Calculations with PBE, carried out in VASP, provide the effective hole mass and density of the 12 crystals that contain oxygen listed in the table below.

```
crystal     structure  hole mass (mₑ)  density (g/cm³)
Zr2HfTiO8          Cm            3.57             5.40
MgCu2O4        I4_1/a            2.84             5.11
Ba2LaTaO6         R-3            2.65             6.92
YScTaNbO8          C2            2.01             6.22
Ta2Mn2O7        Fd-3m            1.87             7.01
YSc2BiO6        P-6m2            1.75             5.59
Si2GeSnO8          Pm            1.46             5.45
RbLaZrHfO6         Cm            1.41             6.77
MgGaInO4         Imma            1.40             5.38
BaSrZrSnO6       Pmm2            1.17             6.05
LaTiAlPbO6      F-43m            0.95             7.29
Cs6IBrO2       P4/mmm            0.93             4.13
```

Within this table, the effective hole mass and the density show no clear relation to each other. Averaged over the 3 crystals that contain lanthanum, the density is 6.99 g/cm³. For the others, the mean is 5.59 g/cm³. The density ranges from 4.13 g/cm³ for Cs6IBrO2 to 7.29 g/cm³ for LaTiAlPbO6. RbLaZrHfO6 and MgGaInO4 have nearly the same effective hole mass (1.41 mₑ and 1.40 mₑ), yet their density differs clearly (6.77 g/cm³ against 5.38 g/cm³).